The table covers 21 crystals that contain indium. Each row gives mean nearest-neighbour distance and shear modulus as calculated with CHGNet 0.3.0, using the chgnet package.

| crystal | structure | mean nearest-neighbour distance (Å) | shear modulus (GPa) |
|---|---|---|---|
| InCuTe2 | I-42d | 2.6646 | 1.7 |
| LiInTe2 | I-42d | 2.7810 | 1.8 |
| GaInAs2 | P3m1 | 2.5436 | 2.5 |
| AlInP2 | P-4m2 | 2.4280 | 8.2 |
| InAs | zinc blende | 2.6790 | 8.9 |
| Al3InP4 | P-43m | 2.4066 | 13.8 |
| InP | zinc blende | 2.5797 | 15.9 |
| InPt3 | Cu3Au type | 2.8643 | 19.6 |
| VIn2PO8 | Amm2 | 1.7226 | 27.1 |
| GaIn3N4 | R3m | 2.0967 | 27.2 |
| Mn2InBiO6 | R3 | 2.0519 | 31.5 |
| GaInCu2W4O16 | C2 | 1.9210 | 33.8 |
| InN | rock salt | 2.3632 | 34.5 |
| In6MoO12 | R-3 | 2.0511 | 38.5 |
| GaInN2 | P3m1 | 2.0144 | 40.6 |
| In2O3 | R-3c | 2.1532 | 40.9 |
| In2MoO6 | P4_2/mnm | 1.9942 | 41.8 |
| GaInN2 | Pmn2_1 | 2.0120 | 43.1 |
| AlGaIn2N4 | Pm | 1.9831 | 45.2 |
| InAlN2 | Pmn2_1 | 1.9666 | 52.0 |
| ScInO3 | R3c | 2.0976 | 54.3 |

As a rule, though not a strict one, a crystal with a higher shear modulus has a smaller mean nearest-neighbour distance. Against this tendency, ScInO3 has a higher shear modulus than VIn2PO8 (54.3 GPa against 27.1 GPa) and yet a larger mean nearest-neighbour distance (2.0976 Å against 1.7226 Å).